Below are 6 crystals that contain silicon with their minimum direct gaps. The values were calculated with rev-vdW-DF2, using VASP 6.6.1. Before these calculations, the structures were relaxed with r2SCAN, a different method. The mean atomic mass in the table is not a calculated result. It follows from the formula.

```
crystal,minimum direct gap (eV),mean atomic mass (u)
SiO2 (I-42d),5.666,20
SiGeO4 (P321),3.924,27
SnSiO4 (Cmmm),2.249,35
Si2GeO6 (C2),4.965,25
SiS2 (I-42d),3.287,31
CdAg2SiSe4 (I-42m),0.333,84
```

The order by minimum direct gap is the exact reverse of the order by mean atomic mass, without exception. Of the crystals in the table, SiO2 has the largest minimum direct gap, 5.666 eV, and CdAg2SiSe4 the smallest minimum direct gap, 0.333 eV.